Numerical results for point defects in crystals that contain nitrogen: maximum shift of a host atom and outward shift of the neighbours

The table lists the calculated maximum shift of a host atom and outward shift of the neighbours of 10 point defects in crystals that contain nitrogen. All values were obtained with PET-OMat-S in UPET.

\begin{tabular}{lrrrr}
\hline
crystal & crystal structure & defect & max. shift of a host atom (Å) & mean outward shift of neighbours (Å) \\
\hline
Si3N4 & P31c & Si vacancy (site 1 of 2), cell of 27 atoms & 1.072 & 0.5 \\
Nb2VN3 & R32 & V-on-Nb antisite, cell of 24 atoms & 0.048 & 0.0 \\
ZrHfCN & R3m & C-on-N antisite, cell of 28 atoms & 0.014 & 0.0 \\
ScGaN2 & P3m1 & N vacancy (next to 3 Ga and 1 Sc), cell of 35 atoms & 0.087 & 0.0 \\
Sc3In2N5 & R-3m & N vacancy (next to 6 In), cell of 29 atoms & 0.023 & 0.0 \\
Sc3AlN4 & R-3m & Al vacancy, cell of 31 atoms & 0.120 & 0.1 \\
ZrNb2CN2 & I4/mmm & N-on-C antisite, cell of 30 atoms & 0.079 & 0.0 \\
ZrTi4N5 & R-3m & Zr vacancy, cell of 39 atoms & 0.085 & 0.0 \\
Ca2IN & R-3m & N vacancy, cell of 27 atoms & 0.160 & 0.2 \\
MgSiN2 & Pna2\_1 & N vacancy (site 1 of 2), cell of 31 atoms & 0.055 & 0.0 \\
\hline
\end{tabular}

Ordering the crystals by outward shift of the neighbours shows that the maximum shift of a host atom is generally larger where the outward shift of the neighbours is larger. In the table, the maximum shift of a host atom of the Si vacancy in Si3N4 (1.072 Å) is the largest, and that of the C-on-N antisite in ZrHfCN (0.014 Å) the smallest.